Calculated maximum atomic spin moment and maximum gap near the Fermi level for point defects in crystals that contain phosphorus

We start from 11 point defects in crystals that contain phosphorus. For each of them the table gives the maximum atomic spin moment and maximum gap near the Fermi level, calculated at the LAK level with VASP. We did not relax the structures again, since they had already been relaxed with r2SCAN.

```
crystal	crystal structure	defect	max. spin moment of an atom (μB)	max. gap near the Fermi level (eV)
InP	zinc blende	Hf-doped, cell of 32 atoms	0.4	1.834
Al6GaP7	Cm	P vacancy (site 6 of 7), cell of 41 atoms	0.3	1.406
Al3GaAs2P2	Pm	Ga vacancy, cell of 31 atoms	0.3	1.302
B6P	R-3m	S-doped, cell of 28 atoms	0.4	1.078
ZnGeP2	I-42d	P vacancy, cell of 31 atoms	0.2	0.810
Al4PN3	Pm	Si-doped, cell of 32 atoms	0.2	0.738
NaSnP	P6_3mc	P interstitial, cell of 25 atoms	0.2	0.695
AlGa2AsP2	P3m1	As vacancy, cell of 23 atoms	0.2	0.669
NaCdP	P6_3mc	P interstitial, cell of 25 atoms	0.2	0.630
Na4HgP2	R-3m	Sn-doped, cell of 28 atoms	0.3	0.505
Al4SbAs2P	Pm	P vacancy, cell of 31 atoms	0.1	0.275
```

In most cases, the crystal with the larger maximum atomic spin moment also has the larger maximum gap near the Fermi level. A counterexample is found in Sn-doped Na4HgP2 and the P vacancy in ZnGeP2: 0.3 μB against 0.2 μB in maximum atomic spin moment, so Sn-doped Na4HgP2 has the larger maximum atomic spin moment, but 0.505 eV against 0.810 eV in maximum gap near the Fermi level, so its maximum gap near the Fermi level is smaller.

Among the crystals that contain sodium, 3 in number, the maximum gap near the Fermi level averages 0.610 eV. The other crystals average 1.014 eV. The maximum gap near the Fermi level is largest for Hf-doped InP, at 1.834 eV, and smallest for the P vacancy in Al4SbAs2P, at 0.275 eV.